Point defects in crystals that contain tin: calculated maximum shift of a host atom and gap between filled and empty levels

Listed below are 8 point defects in crystals that contain tin with their maximum shift of a host atom and gap between filled and empty levels, all calculated with r2SCAN using the unnamed code.

```json
[
  {"crystal": "RbSn2AsBr2", "crystal structure": "P-6m2", "defect": "Sn interstitial, cell of 25 atoms", "max. shift of a host atom (Å)": 1.986, "gap between filled and empty levels (eV)": 0.00},
  {"crystal": "Si6GeSn3C2", "crystal structure": "P3", "defect": "Si vacancy (site 2 of 2), cell of 35 atoms", "max. shift of a host atom (Å)": 0.441, "gap between filled and empty levels (eV)": 0.00},
  {"crystal": "Si7Sn3", "crystal structure": "R3m", "defect": "Sn vacancy (site 3 of 3), cell of 29 atoms", "max. shift of a host atom (Å)": 0.741, "gap between filled and empty levels (eV)": 0.00},
  {"crystal": "ZnSnAsP", "crystal structure": "Cc", "defect": "P-on-Sn antisite, cell of 32 atoms", "max. shift of a host atom (Å)": 0.246, "gap between filled and empty levels (eV)": 0.00},
  {"crystal": "Ba2GaSnP", "crystal structure": "P2_1/m", "defect": "H interstitial, cell of 31 atoms", "max. shift of a host atom (Å)": 0.134, "gap between filled and empty levels (eV)": 0.00},
  {"crystal": "Si3SnC4", "crystal structure": "P3m1", "defect": "Si-on-C antisite (site 3 of 4), −1.5% biaxial strain in the (0001) plane, cell of 32 atoms", "max. shift of a host atom (Å)": 0.281, "gap between filled and empty levels (eV)": 0.56},
  {"crystal": "CdSnO3", "crystal structure": "R3c", "defect": "Sn-on-Cd antisite, cell of 40 atoms", "max. shift of a host atom (Å)": 0.127, "gap between filled and empty levels (eV)": 0.62},
  {"crystal": "Hf2SiSnO8", "crystal structure": "I-4m2", "defect": "Hf-on-Sn antisite, cell of 48 atoms", "max. shift of a host atom (Å)": 0.055, "gap between filled and empty levels (eV)": 4.34}
]
```

The Sn interstitial in RbSn2AsBr2 has the largest maximum shift of a host atom in the set, 1.986 Å, while the Hf-on-Sn antisite in Hf2SiSnO8 has the smallest maximum shift of a host atom, 0.055 Å. A larger maximum shift of a host atom mostly goes with a smaller gap between filled and empty levels in this table. The tendency does not hold for the Si-on-C antisite in Si3SnC4 and the H interstitial in Ba2GaSnP. Although the Si-on-C antisite in Si3SnC4 has a larger maximum shift of a host atom, 0.281 Å against 0.134 Å, its gap between filled and empty levels of 0.56 eV is larger than the 0.00 eV of the H interstitial in Ba2GaSnP.